The table gives the minimum direct gaps calculated for 12 crystals that contain selenium. The calculations were performed with Elk at the LDA level. All calculations were performed on geometries previously relaxed with PBE+D3(BJ). Unlike the other columns, the mean atomic mass is determined by the composition alone and was not calculated.

| crystal | mean atomic mass (u) | minimum direct gap (eV) |
|---|---|---|
| Al2Se2BrCl (Pmm2) | 55 | 1.341 |
| MoSeS (P6_3mc) | 69 | 1.591 |
| ZnBeTeSe (Pmm2) | 70 | 1.299 |
| ZnSe (wurtzite) | 72 | 1.102 |
| SnSeS (C2/m) | 77 | 0.874 |
| Sn2Se3S (P3m1) | 84 | 0.785 |
| AsPTe2Se (R3m) | 88 | 0.246 |
| Mo4TeSe7 (Pm) | 89 | 0.937 |
| WSeS (R3m) | 98 | 1.796 |
| WSeS (P6_3mc) | 98 | 1.701 |
| MoTeSe (P-6m2) | 101 | 0.692 |
| W2Se3S (P2/m) | 106 | 1.095 |

The minimum direct gap ranges from 0.246 eV for AsPTe2Se to 1.796 eV for WSeS (R3m). For the crystals in the table, the mean atomic mass gives no clear indication of the minimum direct gap. A similar mean atomic mass does not imply a similar minimum direct gap, as shown by AsPTe2Se (88 u, 0.246 eV) and Mo4TeSe7 (89 u, 0.937 eV). The 3 crystals that contain tungsten have a mean minimum direct gap of 1.531 eV, compared with 0.985 eV for the others.